## Formation energy and density of states near the Fermi level for crystals that contain zinc

We calculated the formation energy and density of states near the Fermi level of 6 crystals that contain zinc with PBEsol+D3(BJ), using GPAW, and the results are listed below. The mean atomic mass does not come out of the calculations but follows from the chemical formula.

```
crystal  structure  mean atomic mass (u)  formation energy (eV/atom)  DOS within 0.2 eV of the Fermi level (states/eV per atom)
LaZn5       P6/mmm                    78                       −0.31                                                        0.4
SrZn5       P6/mmm                    69                       −0.21                                                        0.4
CaZn5       P6/mmm                    61                       −0.23                                                        0.3
LiZn         Fd-3m                    36                       −0.21                                                        0.3
ZnGeAsP       P3m1                    61                       −0.07                                                        0.1
ZnSnAs2        R3m                    83                       −0.07                                                        0.1
```

If you compare pairs of crystals, the one with the higher formation energy mostly has the lower density of states near the Fermi level. Compare SrZn5 with CaZn5: SrZn5 has a higher formation energy (−0.21 eV/atom versus −0.23 eV/atom), and still its density of states near the Fermi level of 0.4 states/eV per atom is higher than the 0.3 states/eV per atom of CaZn5.